## Computed minimum direct gaps for crystals of space group P4/mmm

The entries in the table are the minimum direct gaps of 11 crystals of space group P4/mmm, computed with AM05 in VASP. The atomic positions and cell shapes had already been relaxed with PBE before the present calculations. No calculation enters the mean atomic mass. It follows from the formula of each crystal.

| crystal | mean atomic mass (u) | minimum direct gap (eV) |
|---|---|---|
| CaCdF4 | 38.1 | 4.2 |
| LuYAl2O6 | 41.4 | 3.5 |
| LuYSc2O6 | 45.0 | 2.5 |
| Ba2ZrTiO6 | 51.0 | 2.2 |
| Ba3Ti2SnO9 | 51.4 | 1.9 |
| ZrTi2Pb3O9 | 63.5 | 1.6 |
| Ti2SnPb3O9 | 65.3 | 1.7 |
| Ba2ZrPbO6 | 66.9 | 0.6 |
| HfTi2Pb3O9 | 69.3 | 1.6 |
| Ba2HfPbO6 | 75.6 | 0.6 |
| Cs2SnPbBr6 | 107.1 | 1.1 |

On the whole, the minimum direct gap is smaller where the mean atomic mass is higher. Cs2SnPbBr6 and Ba2ZrPbO6 go against this trend. Cs2SnPbBr6 has the higher mean atomic mass of the two (107.1 u against 66.9 u), yet its minimum direct gap, 1.1 eV, is larger than that of Ba2ZrPbO6, 0.6 eV. If we separate the 6 crystals that contain lead from the others, their mean minimum direct gap is 1.2 eV against 2.9 eV.